This page gives calculated mean nearest-neighbour distance and density for 20 crystals that contain copper. The calculations were done in MACE 0.3.16 at the MACE-MPA-0 level. The mean atomic mass in the table comes straight from the formula, not from the calculations.

| crystal | structure | mean nearest-neighbour distance (Å) | density (g/cm³) | mean atomic mass (u) |
|---|---|---|---|---|
| Co2Ni3Cu | C2/m | 2.4622 | 8.9 | 59.58 |
| Cu2SiS3 | Cc | 2.1896 | 3.9 | 41.89 |
| CoCu2SnSe4 | Fmm2 | 2.4218 | 5.6 | 77.58 |
| AlCu3 | Pmmn | 2.5904 | 7.3 | 54.41 |
| CuAuHg2Si2 | F222 | 2.6960 | 10.7 | 119.64 |
| AlCu | P2_1/m | 2.5285 | 5.5 | 45.26 |
| Cu2W | P6/mmm | 2.4732 | 13.2 | 103.64 |
| Cu2S | Pn-3m | 2.1483 | 4.3 | 53.05 |
| Al6NiCu | P-6m2 | 2.4703 | 3.9 | 35.52 |
| Mg2AlCuS4 | I-42m | 2.3358 | 2.7 | 33.42 |
| Cs2InCuBr6 | Fm-3m | 2.9413 | 4.7 | 92.36 |
| Ca3Cu2Cl2O4 | I4/mmm | 2.2523 | 3.9 | 34.75 |
| Zn2CuAu | Heusler | 2.6749 | 11.0 | 97.82 |
| Sr2CuBrO2 | R-3m | 2.2707 | 4.3 | 58.45 |
| Ni2Cu | P-3m1 | 2.4919 | 8.9 | 60.31 |
| MgCu3O4 | P-43m | 1.9746 | 4.9 | 34.87 |
| Ni2CuIr | Cmcm | 2.5453 | 12.7 | 93.29 |
| CuSe | P6_3/mmc | 2.3967 | 5.7 | 71.26 |
| VCr4CuS8 | F-43m | 2.3231 | 3.9 | 41.35 |
| Zn2GaCuSe4 | R3m | 2.4383 | 5.1 | 72.49 |

The largest mean nearest-neighbour distance in the table belongs to Cs2InCuBr6 (2.9413 Å), the smallest mean nearest-neighbour distance to MgCu3O4 (1.9746 Å). On the whole, the mean atomic mass and the mean nearest-neighbour distance go up together: a higher mean atomic mass tends to come with a larger mean nearest-neighbour distance.

The trend breaks for CoCu2SnSe4 and AlCu3. CoCu2SnSe4 has a mean atomic mass of 77.58 u and AlCu3 one of 54.41 u, yet the mean nearest-neighbour distance is 2.4218 Å for CoCu2SnSe4 and 2.5904 Å for AlCu3, so smaller for CoCu2SnSe4. Al6NiCu and MgCu3O4 have nearly the same mean atomic mass (35.52 u and 34.87 u), but clearly different mean nearest-neighbour distances (2.4703 Å and 1.9746 Å).

Whether all of these crystals can be made is not something these calculations show, and a few of them exist only on paper.